### Crystals of space group Amm2: density and Young's modulus

For 8 crystals of space group Amm2, the table gives density and Young's modulus. The values come from SevenNet-l3i5 calculations that I run in SevenNet 0.13.0. No calculation goes into the mean atomic mass. The formula fixes it.

| crystal | density (g/cm³) | mean atomic mass (u) | Young's modulus (GPa) |
|---|---|---|---|
| Cd4Te2SeS | 5.3 | 101.98 | 34.6 |
| CoNi2B3 | 7.2 | 34.79 | 223.2 |
| TaWSi3Ge | 9.9 | 86.95 | 240.3 |
| HfTiV2Si8 | 5.3 | 46.08 | 158.8 |
| TaNbSi4 | 7.0 | 64.37 | 138.9 |
| In4SbP3 | 4.8 | 84.25 | 63.7 |
| CoNiB2 | 7.3 | 34.81 | 248.9 |
| TiCoSi4 | 4.6 | 36.52 | 89.1 |

Of all the crystals here, CoNiB2 comes out with the highest Young's modulus (248.9 GPa), while Cd4Te2SeS has the lowest (34.6 GPa). The Young's modulus and the density mostly go together. A higher Young's modulus usually comes with a higher density. Against this tendency, TiCoSi4 has a higher Young's modulus than Cd4Te2SeS (89.1 GPa against 34.6 GPa) and yet a lower density (4.6 g/cm³ against 5.3 g/cm³).